This table gathers calculated Debye temperature, bulk modulus and formation energy for 9 crystals of space group Cmm2. The calculations were done in the unnamed code with r2SCAN.

| crystal | elastic Debye temperature (K) | bulk modulus (GPa) | formation energy (eV/atom) |
|---|---|---|---|
| BaZrAg2Te4 | 135 | 21.4 | -0.88 |
| BeCd3Se2S2 | 247 | 62.0 | -0.82 |
| FeCu3Se2S2 | 251 | 39.3 | -0.34 |
| GaIn3Sb2P2 | 259 | 56.3 | -0.26 |
| TaNbMo2 | 344 | 226.4 | -0.07 |
| Mg2Bi3SbO12 | 465 | 151.7 | -1.52 |
| SiGePb2O8 | 490 | 192.0 | -1.53 |
| HfSiGeSnO8 | 654 | 247.2 | -2.46 |
| Mg2Sb3AsO12 | 659 | 192.0 | -1.87 |

The formation energy and the Debye temperature mostly move in opposite directions here. Not every pair fits. TaNbMo2 has a formation energy of -0.07 eV/atom and BaZrAg2Te4 one of -0.88 eV/atom, so the formation energy of TaNbMo2 is higher, but the Debye temperature of TaNbMo2 is higher: 344 K, compared with 135 K for BaZrAg2Te4. The formation energy spans from -2.46 eV/atom for HfSiGeSnO8 to -0.07 eV/atom for TaNbMo2. The 4 crystals that contain oxygen have a mean formation energy of -1.84 eV/atom, the others one of -0.47 eV/atom. It is worth keeping in mind that such calculations cannot tell us whether each of these crystals can be made, and a few exist only on paper.